Values of band gaps for a set of crystals of space group P-6m2

For 11 crystals of space group P-6m2, I calculated the band gaps with HSE03 in VASP, and the results are in the table below. The crystal structures were relaxed with PBE+D3(BJ) before these calculations. The mean atomic mass in the table is not a calculated result. It follows directly from the formula.

| crystal | mean atomic mass (u) | band gap (eV) |
|---|---|---|
| Al2B2As3P | 41 | 0.000 |
| Al2B2Sb3P | 59 | 0.000 |
| GaInS2 | 62 | 1.751 |
| WMoS4 | 68 | 1.214 |
| MoSeS | 69 | 0.976 |
| W3MoS8 | 75 | 1.217 |
| WMoSe2S2 | 84 | 0.863 |
| GaInSe2 | 86 | 1.106 |
| MoSnSe4 | 88 | 0.000 |
| WMoSe4 | 99 | 1.134 |
| GaInTe2 | 110 | 0.557 |

Down the group, the band gap decreases step by step: GaInS2 1.751 eV, GaInSe2 1.106 eV, GaInTe2 0.557 eV. No clear link shows up between the mean atomic mass and the band gap in this set.